### Results for gold-doped crystals that contain platinum: substitution energy, density of states near the Fermi level, distance to the site's neighbours and change in volume per atom

The table below lists the substitution energy, density of states near the Fermi level, distance to the site's neighbours and change in volume per atom I have calculated so far for 6 gold-doped crystals that contain platinum, using PBE in the unnamed code.

```
crystal     crystal structure                      defect  substitution energy (eV)  DOS within 0.4 eV of the Fermi level (states/eV per atom)  mean distance to neighbours (Å)  change in volume (%)
Ni5Pt3Si8                  Pm  Au-doped, cell of 32 atoms                      1.64                                                        0.3                            2.682                  2.32
Al3CoNiPt                C2/m  Au-doped, cell of 24 atoms                      1.54                                                        0.5                            2.781                  1.02
Ni2PdPtSi4                 Pm  Au-doped, cell of 32 atoms                      1.90                                                        0.3                            2.647                  0.77
PdPt5Si3                   C2  Au-doped, cell of 36 atoms                      1.25                                                        0.3                            2.757                  0.72
PtIr7                    C2/m  Au-doped, cell of 32 atoms                      1.06                                                        1.1                            2.785                  0.43
ZnAgPt2                P4/mmm  Au-doped, cell of 32 atoms                      0.01                                                        0.4                            2.889                  0.04
```

I split the table: the mean density of states near the Fermi level is 0.3 states/eV per atom for the 3 crystals that contain silicon and 0.7 states/eV per atom for the remaining ones. Broadly, a crystal with a higher density of states near the Fermi level also has a larger distance to the site's neighbours in these results. I note an exception in Au-doped Al3CoNiPt compared with Au-doped ZnAgPt2: its density of states near the Fermi level is higher (0.5 states/eV per atom versus 0.4 states/eV per atom), while its distance to the site's neighbours is smaller (2.781 Å versus 2.889 Å).